# The band gap, volume per atom and density of crystals of space group P-4m2 that contain sulfur

For 6 crystals of space group P-4m2 that contain sulfur we compute the band gap, volume per atom and density with PBE+D3(BJ), using GPAW 26.7.0, and collect the results in the table below. The calculations do not produce the mean atomic mass. We obtain it from the formula.

```
crystal,band gap (eV),mean atomic mass (u),volume per atom (Å³),density (g/cm³)
Cd2TeS,0.543,96,29.3,5.444
Zn2TeS,1.003,73,23.5,5.139
Zn2SeS,1.646,60,20.9,4.797
ZnCuS2,0.000,48,18.3,4.383
VGaSe2S2,0.000,57,23.6,4.017
Mg2SeS,2.906,40,24.0,2.765
```

The 3 crystals that contain selenium have a mean band gap of 1.517 eV, the others one of 0.515 eV. Across the table, the band gap and the volume per atom vary without a recognizable pattern.